Listed below are the density of states near the Fermi level and work function of 6 films with (001) faces. All values are calculated, with BLYP as the method and VASP 6.6.1 as the program. The geometries were not relaxed in the present calculations. They had been relaxed earlier with PBE.

| crystal | crystal structure | film | DOS within 0.2 eV of the Fermi level (states/eV per atom) | work function (eV) |
|---|---|---|---|---|
| Ti2N(001) | I4_1/amd | 11.1 Å | 0.65 | 3.2 |
| CrTe(001) | rock salt | 8.6 Å | 0.38 | 3.5 |
| ScBN2(001) | C2/m | 9.9 Å | 0.13 | 4.1 |
| TiSi2(001) | Fddd | 10.7 Å | 0.64 | 3.4 |
| TiCu(001) | P4/nmm | 11.8 Å | 1.17 | 3.8 |
| ScP(001) | rock salt | 15.9 Å | 0.11 | 4.2 |

- Among all entries, the density of states near the Fermi level is highest for TiCu(001), with 1.17 states/eV per atom, and lowest for ScP(001), with 0.11 states/eV per atom.
- Crystals with a larger work function tend to have a lower density of states near the Fermi level, although the relation is not strict.
- One departure from the trend concerns TiCu(001) and TiSi2(001). With a work function of 3.8 eV, TiCu(001) lies above TiSi2(001) at 3.4 eV, but its density of states near the Fermi level, 1.17 states/eV per atom, is higher than that of TiSi2(001), 0.64 states/eV per atom.